Band gaps on the k-point mesh for a set of crystals that contain cobalt

In the table below are the band gaps on the k-point mesh of 7 crystals that contain cobalt. These values were not taken from elsewhere but calculated by us with r2SCAN in VASP. The geometries entering these calculations come from an earlier relaxation with PBE+U. Gaps under 0.1 eV are given as zero. Unlike the other columns, the mean atomic mass was not calculated but taken from the formula of each crystal.

| crystal | gap on the k-point mesh (eV) | mean atomic mass (u) |
|---|---|---|
| CoGeB2O6 (R-3) | 1.87 | 24.9 |
| NaFeCoF6 (P4_2nm) | 0.77 | 28.0 |
| Na4Mn7CoO16 (P2/m) | 0.49 | 28.3 |
| K2FeCoF7 (Imma) | 0.62 | 29.6 |
| K4CoNi3F12 (Im-3m) | 1.79 | 31.0 |
| CrCoNiO4 (Imma) | 0.90 | 33.4 |
| GaCoAg2F7 (Imma) | 0.81 | 43.4 |

Among these crystals, CoGeB2O6 has the largest band gap on the k-point mesh, at 1.87 eV, while Na4Mn7CoO16 has the smallest, at 0.49 eV. We see no clear relation between the mean atomic mass and the band gap on the k-point mesh in this table.